## Results for chlorine-doped crystals: maximum atomic spin moment and distance to the site's neighbours

For 12 chlorine-doped crystals, the maximum atomic spin moment and distance to the site's neighbours were calculated with PBE using VASP. The results are given in the table below.

```
crystal    crystal structure                                                             defect  max. spin moment of an atom (μB)  mean distance to neighbours (Å)
La2Zr2O7               Fd-3m                                         Cl-doped, cell of 44 atoms                             0.142                            2.696
CeO2                fluorite                                         Cl-doped, cell of 24 atoms                             0.149                            2.579
Si2N2O                Cmc2_1                                         Cl-doped, cell of 30 atoms                             0.161                            2.222
FeS2                    Pnnm  Cl-doped, +2% biaxial strain in the (001) plane, cell of 24 atoms                             0.224                            2.399
ZrSiO4              I4_1/amd                                         Cl-doped, cell of 36 atoms                             0.253                            2.061
Al2P3H3O9             P6_3/m                                         Cl-doped, cell of 34 atoms                             0.277                            2.331
Be3CuO4                 Amm2                                         Cl-doped, cell of 32 atoms                             0.489                            2.170
FeCo3S8                  R-3                                         Cl-doped, cell of 24 atoms                             0.839                            2.419
Fe2TeSe                P-6m2                                         Cl-doped, cell of 32 atoms                             2.444                            2.674
MnB2                  P6/mmm                                         Cl-doped, cell of 24 atoms                             2.810                            2.323
MnCoF4                  Cmm2                                         Cl-doped, cell of 24 atoms                             4.558                            2.312
GdBrO                 P4/nmm                                         Cl-doped, cell of 24 atoms                             6.772                            3.799
```

No clear relation between the distance to the site's neighbours and the maximum atomic spin moment was found in this table. A similar distance to the site's neighbours did not imply a similar maximum atomic spin moment: Cl-doped Al2P3H3O9 (2.331 Å) and Cl-doped MnCoF4 (2.312 Å) had values of maximum atomic spin moment of 0.277 μB and 4.558 μB, respectively. The distance to the site's neighbours was largest for Cl-doped GdBrO (3.799 Å) and smallest for Cl-doped ZrSiO4 (2.061 Å).